### Distance to the site's neighbours and change in volume per atom of cadmium-doped crystals

The distance to the site's neighbours and change in volume per atom of 11 cadmium-doped crystals are tabulated below. I obtained them from calculations with PBE, carried out in the unnamed plane-wave code.

```
crystal,crystal structure,defect,mean distance to neighbours (Å),change in volume (%)
Ba2TaAlO6,P4/mmm,"Cd-doped, cell of 40 atoms",2.32,7.4
Al,fcc,"Cd-doped, cell of 27 atoms",2.91,1.7
AlGaAsN,P3m1,"Cd-doped, cell of 36 atoms",2.44,0.9
Ga6Sb2AsP3,C2,"Cd-doped, cell of 36 atoms",2.64,0.9
Mg2ZnAg,Heusler,"Cd-doped, cell of 32 atoms",2.94,0.9
AlGa2In2As5,R3m,"Cd-doped, cell of 40 atoms",2.64,0.7
In3Ni2,P-3m1,"Cd-doped, cell of 30 atoms",2.71,-0.1
BaCaSb4,Pm,"Cd-doped, cell of 24 atoms",2.95,-0.3
In3SbAs2,Pm,"Cd-doped, cell of 24 atoms",2.71,-0.4
Li7Pb2,Cmmm,"Cd-doped, cell of 36 atoms",3.08,-0.5
Li2Mg,Cmcm,"Cd-doped, cell of 36 atoms",3.13,-0.9
```

Cd-doped Li2Mg has the largest distance to the site's neighbours in the table, at 3.13 Å, and Cd-doped Ba2TaAlO6 the smallest distance to the site's neighbours, at 2.32 Å. Crystals with a larger distance to the site's neighbours tend to have a smaller change in volume per atom, though not in every case. I find that Cd-doped Al and Cd-doped AlGa2In2As5 break the tendency. Cd-doped Al has the larger distance to the site's neighbours (2.91 Å to 2.64 Å), while its change in volume per atom, 1.7 %, is larger than that of Cd-doped AlGa2In2As5, 0.7 %.